**Lattice parameter a and band gap of crystals with the zinc-blende structure**

We calculated the lattice parameter a and band gap of 10 crystals with the zinc-blende structure with revPBE+D3(BJ), using CP2K, and collect the values below.

| crystal | a (Å) | band gap (eV) |
|---|---|---|
| ZnTe | 6.063 | 1.41 |
| AlN | 4.334 | 3.38 |
| ZnS | 5.348 | 2.32 |
| TeSe | 6.638 | 0.00 |
| HgTe | 6.543 | 0.00 |
| CdTe | 6.488 | 0.82 |
| AlAs | 5.614 | 1.48 |
| BN | 3.594 | 4.64 |
| CdS | 5.846 | 1.23 |
| InAs | 6.100 | 0.00 |

Of all entries, TeSe has the largest lattice parameter a, 6.638 Å, and BN the smallest, 3.594 Å. The band gap and the lattice parameter a tend to move in opposite directions. Where the band gap is larger, the lattice parameter a is mostly smaller. ZnTe and CdS go against this tendency. ZnTe has the larger band gap (1.41 eV against 1.23 eV), yet its lattice parameter a, 6.063 Å, is larger than that of CdS, 5.846 Å. Along ZnTe 6.063 Å, CdTe 6.488 Å, HgTe 6.543 Å, where a single element moves down its group, the lattice parameter a rises steadily. The 4 crystals that contain tellurium have a mean lattice parameter a of 6.433 Å, the others one of 5.139 Å.